# Minimum direct gaps in crystals of four elements

Using VASP and G0W0@PBEsol, I worked out the minimum direct gaps of 17 crystals of four elements. The results are gathered in the table. All structures were first relaxed with HSE06, and the calculations start from those. The mean atomic mass is not a result of the calculations. I read it off the formula.

```
crystal             mean atomic mass (u)  minimum direct gap (eV)
SrSc2TiO6 (P4/mmm)                 32.14                    0.995
Be2Cd3Se4S (I-4m2)                 70.32                    1.815
Mg2ZnCdTe4 (Cm)                    92.10                    2.321
SrSc2ZrO6 (P4/mmm)                 36.48                    2.511
Ba2NbGaO6 (P4/mmm)                 53.33                    2.743
In2CdSiO6 (R-3)                    46.61                    2.829
SrSc2HfO6 (P4/mmm)                 45.20                    2.835
Mg2CdSeS2 (Cmc2_1)                 50.69                    3.538
Zn2GeSnO6 (R3)                     41.81                    3.823
Ba2ZrTiO6 (P4mm)                   50.97                    4.216
HfZn2SnO6 (R3)                     52.40                    4.259
Ba2HfTiO6 (P4mm)                   59.70                    4.374
TiZn2SnO6 (R3)                     39.33                    4.473
Zn2SiSnO6 (R3)                     37.35                    4.479
Ba2TiSnO6 (P4mm)                   53.72                    4.835
Y2CdSiO6 (R-3)                     41.43                    5.622
La2CdSiO6 (R-3)                    51.43                    5.983
```

The minimum direct gap tells me little about the mean atomic mass here. The two do not seem to be related in any clear way.